What follows is a table of 11 crystals that contain cadmium with their volume per atom and elastic constant C12, each value calculated with PBEsol in VASP 6.6.1.

| crystal | structure | volume per atom (Å³) | C12 (GPa) |
|---|---|---|---|
| Cd4SeS3 | P3m1 | 25.642 | 50.37 |
| Be2Cd3TeS4 | I-4m2 | 21.582 | 34.92 |
| MgCdSeS | P3m1 | 25.346 | 46.13 |
| CdHgS2 | P6_3mc | 25.167 | 53.30 |
| Cd2Pt | antifluorite | 21.247 | 88.09 |
| MgZn2CdSe2S2 | P3m1 | 23.035 | 47.80 |
| CdZnS2 | P3m1 | 21.925 | 51.75 |
| Zn3CdSe4 | P-43m | 23.823 | 51.15 |
| Cd2AsH | P4/mmm | 17.939 | 77.81 |
| LiCdPdSn | F-43m | 17.155 | 79.47 |
| AlGaCdTe4 | I-4 | 31.631 | 18.54 |

The elastic constant C12 and the volume per atom broadly run against each other here, so that a higher elastic constant C12 usually comes with a smaller volume per atom. Not every pair fits, though. CdHgS2 has an elastic constant C12 of 53.30 GPa and Be2Cd3TeS4 one of 34.92 GPa, so CdHgS2 is the one with the higher elastic constant C12, and still its volume per atom of 25.167 Å³ is larger than the 21.582 Å³ of Be2Cd3TeS4. Of all the crystals in the table, AlGaCdTe4 has the largest volume per atom, at 31.631 Å³, while LiCdPdSn has the smallest, at 17.155 Å³.